Here are the calculated elastic constant C12, shear modulus and density of states near the Fermi level of 16 crystals of two elements. Method: optB88-vdW, run in CP2K 2026.2. The mean atomic mass was not computed. It is taken from each formula.

| crystal | C12 (GPa) | mean atomic mass (u) | shear modulus (GPa) | DOS within 0.2 eV of the Fermi level (states/eV per atom) |
|---|---|---|---|---|
| Hf2Pd (I4/mmm) | 91 | 154 | 57 | 0.640 |
| TaAs (WC type) | 98 | 128 | 103 | 0.155 |
| YIn3 (Cu3Au type) | 41 | 108 | 24 | 0.441 |
| WP (WC type) | 128 | 107 | 140 | 0.402 |
| TaP (WC type) | 116 | 106 | 124 | 0.154 |
| YIn (CsCl type) | 56 | 102 | 20 | 0.534 |
| TaN (NiAs type) | 271 | 97 | 204 | 0.264 |
| TaC (zinc blende) | 175 | 96 | 86 | 0.358 |
| ScPd3 (Cu3Au type) | 127 | 91 | 63 | 0.711 |
| InNi (CsCl type) | 104 | 87 | 36 | 0.470 |
| YZn (CsCl type) | 47 | 77 | 32 | 1.165 |
| NbP (WC type) | 111 | 62 | 109 | 0.311 |
| TiZn3 (Cu3Au type) | 84 | 61 | 42 | 0.824 |
| ReO3 (ReO3 type) | 53 | 59 | 129 | 0.222 |
| LaH2 (fluorite) | 56 | 47 | 35 | 0.296 |
| YH2 (fluorite) | 67 | 30 | 55 | 0.226 |

In shear modulus, YIn sits at the bottom with 20 GPa. TaN sits at the top with 204 GPa. Crystals with a higher shear modulus mostly have a higher elastic constant C12 as well. The trend fails for ReO3 and InNi. ReO3 has the higher shear modulus of the two, 129 GPa against 36 GPa. Still, its elastic constant C12 is lower, at 53 GPa against 104 GPa. Of the crystals, 4 contain tantalum. Their mean shear modulus is 129 GPa, against 62 GPa for the others.